Calculations with r2SCAN in GPAW provide the minimum direct gap and effective hole mass of the 7 crystals that contain oxygen gathered in the table below. The crystal structures used here had been relaxed beforehand with PBE.

| crystal | minimum direct gap (eV) | hole mass (mₑ) |
|---|---|---|
| TiO2 (I4_1/amd) | 2.845 | 1.506 |
| SnTeO4 (Cmmm) | 1.988 | 0.632 |
| Mg2GeO4 (P-3m1) | 4.024 | 4.696 |
| Ta2O5 (Cmmm) | 3.231 | 2.195 |
| In2CdO4 (spinel) | 1.448 | 1.795 |
| GaInBi2O6 (P-6m2) | 2.244 | 1.353 |
| Mg2GeSnO6 (R3) | 3.759 | 1.928 |

The minimum direct gap and the effective hole mass tend to go together: where the minimum direct gap is larger, the effective hole mass is mostly larger as well. The tendency does not hold everywhere. Compared with In2CdO4, GaInBi2O6 has the larger minimum direct gap (2.244 eV against 1.448 eV) but an effective hole mass that is smaller, 1.353 mₑ against 1.795 mₑ. Among these crystals the minimum direct gap is largest for Mg2GeO4, at 4.024 eV, and smallest for In2CdO4, at 1.448 eV.